Calculations with vdW-DF in SIESTA 5.4.2 provide the Fermi velocities of 6 crystals of the NiAs type, which are set out in the table below. Before these calculations were carried out, the crystal structures had been relaxed with a different method, PBEsol. The mean atomic mass listed in the table is not a result of the calculations but follows directly from the chemical formula.

```
crystal  mean Fermi velocity (×10⁵ m/s)  mean atomic mass (u)
AuSn                               11.9                 157.8
AuPd                                3.4                 151.7
MnTe                                2.9                  91.3
CuAu                                7.1                 130.3
ZnAu                               11.4                 131.2
AgAu                                8.9                 152.4
```

In most cases, a crystal whose mean atomic mass is higher than that of another also has the higher Fermi velocity of the two, though some pairs depart from this pattern. The comparison between AuPd and CuAu does not fit this picture. The mean atomic mass of AuPd is 151.7 u, higher than the 130.3 u of CuAu, but the Fermi velocity of AuPd is lower, at 3.4 ×10⁵ m/s compared with 7.1 ×10⁵ m/s.

Within this set, AuSn has the highest Fermi velocity, at 11.9 ×10⁵ m/s, whereas MnTe has the lowest Fermi velocity, at 2.9 ×10⁵ m/s. Although the mean atomic mass of CuAu (130.3 u) is almost identical to that of ZnAu (131.2 u), the two differ markedly in Fermi velocity, with 7.1 ×10⁵ m/s against 11.4 ×10⁵ m/s.